Calculations with PBEsol in Quantum ESPRESSO were carried out for 7 crystals of space group P4mm, and the resulting maximum atomic spin moment and formation energy are collected in the table. Unlike the other columns, the mean atomic mass is taken from the formula rather than from the calculations.

| crystal | max. spin moment of an atom (μB) | mean atomic mass (u) | formation energy (eV/atom) |
|---|---|---|---|
| Ta5Co11 | 1.0 | 97.06 | -0.138 |
| MnFeNi9Pd | 3.1 | 62.12 | -0.044 |
| ZrMnCu2 | 3.3 | 68.31 | 0.071 |
| Ti5Co11 | 1.2 | 55.47 | -0.221 |
| Mn2Cu2SbAs | 3.4 | 72.27 | 0.112 |
| FeCo3Ni3Pd | 2.7 | 64.39 | 0.013 |
| AlCoNiCu | 1.6 | 52.04 | -0.119 |

In terms of maximum atomic spin moment, Mn2Cu2SbAs comes out on top with 3.4 μB, and Ta5Co11 at the bottom with 1.0 μB. Maximum atomic spin moment and formation energy follow each other loosely: the crystals with a larger maximum atomic spin moment are mostly those with a higher formation energy. Exceptions exist, such as MnFeNi9Pd compared with FeCo3Ni3Pd. The maximum atomic spin moment of MnFeNi9Pd (3.1 μB) is larger than that of FeCo3Ni3Pd (2.7 μB), but its formation energy (-0.044 eV/atom) is lower than 0.013 eV/atom. The 3 crystals that contain manganese have a mean maximum atomic spin moment of 3.3 μB. For the remaining crystals it is 1.6 μB.